Table of density, minimum direct gap and maximum zone-centre phonon frequency without LO shift for crystals that contain gallium

The following entries cover 6 crystals that contain gallium. Their density, minimum direct gap and maximum zone-centre phonon frequency without LO shift are calculated values, obtained with r2SCAN in VASP.

```
crystal,structure,density (g/cm³),minimum direct gap (eV),"max. phonon at Γ, no LO shift (cm⁻¹)"
GaSb,wurtzite,5.516,0.4,225
GaIn2SbP2,Imm2,5.030,0.7,346
Ga3SbAsP,Cm,5.095,0.8,353
AlGaIn2N4,P-4m2,6.058,1.1,699
GaB2As3,Imm2,5.346,1.1,646
GaAl3N4,P-4m2,4.024,3.9,839
```

At one end of the range stands GaAl3N4, with a minimum direct gap of 3.9 eV. At the other stands GaSb, with 0.4 eV. On the whole, the minimum direct gap is larger where the maximum zone-centre phonon frequency without LO shift is higher.